## On the formation energy and Fermi velocity of crystals of space group P3m1

Calculations with VASP 6.6.1 at the PBEsol level furnish the formation energy and Fermi velocity of the 8 crystals of space group P3m1 collected in the following table. The mean atomic mass is not a result of the calculations but follows directly from the chemical formula.

| crystal | formation energy (eV/atom) | mean atomic mass (u) | mean Fermi velocity (×10⁵ m/s) |
|---|---|---|---|
| TiCrN | -1.007 | 37.96 | 3.5 |
| Ni2TeO | -0.266 | 65.25 | 3.2 |
| AlCo | -0.045 | 42.96 | 2.4 |
| Cu2AsBr | -0.009 | 70.48 | 5.4 |
| MnSnPN | 0.035 | 54.66 | 3.1 |
| NiPtIr2 | 0.071 | 159.55 | 3.1 |
| InNiAg2 | 0.138 | 97.31 | 5.5 |
| CoCuRu | 0.219 | 74.52 | 2.9 |

Taken as a whole, the table shows the mean atomic mass increasing with the formation energy, albeit not in every case. Compare CoCuRu with NiPtIr2. With 0.219 eV/atom against 0.071 eV/atom, CoCuRu has a higher formation energy, yet its mean atomic mass of 74.52 u is lower than the 159.55 u of NiPtIr2.